## Crystals that contain iodine: shear modulus and electronic permittivity

The shear modulus and electronic permittivity tabulated here were calculated for 13 crystals that contain iodine. The calculations used PBE+D3(BJ) and were run in VASP 6.6.1.

```
crystal            shear modulus (GPa)  electronic relative permittivity
MgCdI2Br2 (Pmm2)                     6                             3.763
BiI3 (P-31m)                         6                             6.823
SnPb3I8 (P2/m)                       6                             6.171
SbI3 (P-31m)                         6                             7.639
AsI3 (P-31m)                         7                             8.509
SnPbI4 (P2/m)                        7                             6.642
SbAsI6 (R3)                          8                             8.144
ScI3 (P-31m)                         9                             5.597
CdI2 (R-3m)                          9                             5.311
AsI3 (R-3)                          10                             8.650
BiSbS2I2 (Pmn2_1)                   13                            10.681
HfAsI (P3m1)                        24                            12.256
ZrHf3P4I4 (P3m1)                    24                            11.570
```

The electronic permittivity ranges from 3.763 for MgCdI2Br2 up to 12.256 for HfAsI. As a rule, though not without exceptions, the crystals with a higher electronic permittivity are also those with a higher shear modulus. SbI3 and CdI2 illustrate an exception: the electronic permittivity of SbI3 (7.639) is higher than that of CdI2 (5.311), but the shear modulus of SbI3 (6 GPa) is lower than that of CdI2 (9 GPa). Among the crystals that contain arsenic, 4 in all, the mean electronic permittivity comes to 9.390, whereas the other entries give a mean of 7.133.